### Calculated band gap and lattice parameter a for crystals of space group P2_1/c that contain sulfur

For this exercise we calculated the band gap and lattice parameter a of 7 crystals of space group P2_1/c that contain sulfur with LDA, using VASP, and collected the results in the table.

| crystal | band gap (eV) | a (Å) |
|---|---|---|
| SiS2O6 | 5.195 | 4.75 |
| BaSnS2 | 1.603 | 6.01 |
| SrSnS2 | 1.027 | 5.83 |
| FeAsS | 0.799 | 5.63 |
| HfS2 | 0.538 | 5.92 |
| ZrS2 | 0.387 | 5.99 |
| TaSN | 0.000 | 5.23 |

The lattice parameter a does not follow the band gap in any recognisable way in this set. The lattice parameter a ranges from 4.75 Å for SiS2O6 to 6.01 Å for BaSnS2.